Each row is one of 7 crystals that contain bromine. The columns give the volume per atom, band gap and density. These are calculated values, obtained with r2SCAN in GPAW 26.7.0.

| crystal | structure | volume per atom (Å³) | band gap (eV) | density (g/cm³) |
|---|---|---|---|---|
| ZrBr2 | fluorite | 25.35 | 0.00 | 5.480 |
| Ag3SBr | Fmm2 | 22.47 | 0.80 | 6.438 |
| CaPbPBr | Pmm2 | 38.80 | 0.17 | 3.832 |
| Ba2BrN | R-3m | 29.68 | 1.32 | 5.155 |
| TlBr | CsCl type | 31.82 | 2.27 | 7.418 |
| Cs3YBr6 | Fm-3m | 46.70 | 4.78 | 3.439 |
| K3SbBr6 | Fm-3m | 40.06 | 3.17 | 2.978 |

Cs3YBr6 has the largest band gap in the table, 4.78 eV. ZrBr2 has the smallest band gap, 0.00 eV. The table shows a trend. Where the band gap is larger, the volume per atom is mostly larger. Ba2BrN is an exception. Its band gap is larger than that of CaPbPBr (1.32 eV against 0.17 eV). Yet its volume per atom is smaller: 29.68 Å³ against 38.80 Å³.